Using LDA in GPAW, we calculated the minimum direct gap, ionisation energy and electron affinity of 20 films with (110) faces, and the results are collected in the table below. Before any of these values were calculated, the structures were relaxed using PBE.

```
crystal	crystal structure	film	minimum direct gap (eV)	ionisation energy (eV)	electron affinity (eV)
GaCuSe2(110)	I-42d	8.0 Å	0.94	5.413	4.477
YSc2InN4(110)	–	10 Å, In at the surface	0.45	4.638	4.270
ZnSe(110)	zinc blende	6.1 Å	1.76	5.949	4.191
ZnTe(110)	zinc blende	10.9 Å	1.44	5.418	3.978
SiC(110)	zinc blende	4.6 Å, H-capped	2.78	5.402	2.808
GaCuS2(110)	I-42d	9.5 Å	1.12	5.458	4.337
TlI(110)	rock salt	15.1 Å	2.26	5.655	3.398
Al3SbAs2(110)	–	12 Å, Sb at the surface	0.99	4.974	4.483
Ga2SbP(110)	Pmn2_1	10.7 Å	0.91	4.968	4.104
In5Sb2As3(110)	–	11 Å, Sb at the surface	0.29	4.568	4.282
Hg3TeSe2(110)	–	7 Å, Se at the surface	0.48	5.587	5.107
ZnGeP2(110)	I-42d	3.9 Å	1.29	5.914	4.647
ZnS(110)	zinc blende	5.8 Å	2.25	6.271	4.020
SiO2(110)	C222_1	13.2 Å	1.59	6.417	4.828
YSc2AlN4(110)	–	10 Å, Al at the surface	0.33	4.973	4.644
HgTe(110)	–	7 Å, Te at the surface	0.68	5.115	4.436
SiGe(110)	zinc blende	9.9 Å, H-capped	1.12	4.538	3.418
CdTe(110)	zinc blende	9.4 Å	1.21	5.529	4.314
InP(110)	zinc blende	10.5 Å	0.96	5.311	4.355
InSb(110)	zinc blende	4.7 Å	1.26	5.031	4.076
```

SiO2(110) has the highest ionisation energy in the table, 6.417 eV, and SiGe(110) the lowest ionisation energy, 4.538 eV. As a loose trend, the ionisation energy is higher in those crystals whose minimum direct gap is larger. The trend is not without exceptions. The minimum direct gap of InSb(110) is larger than that of Hg3TeSe2(110), 1.26 eV compared with 0.48 eV, but the ionisation energy of InSb(110) is lower: 5.031 eV against 5.587 eV. Averaged over the 4 crystals that contain zinc, the ionisation energy is 5.888 eV. For the others, it is 5.224 eV.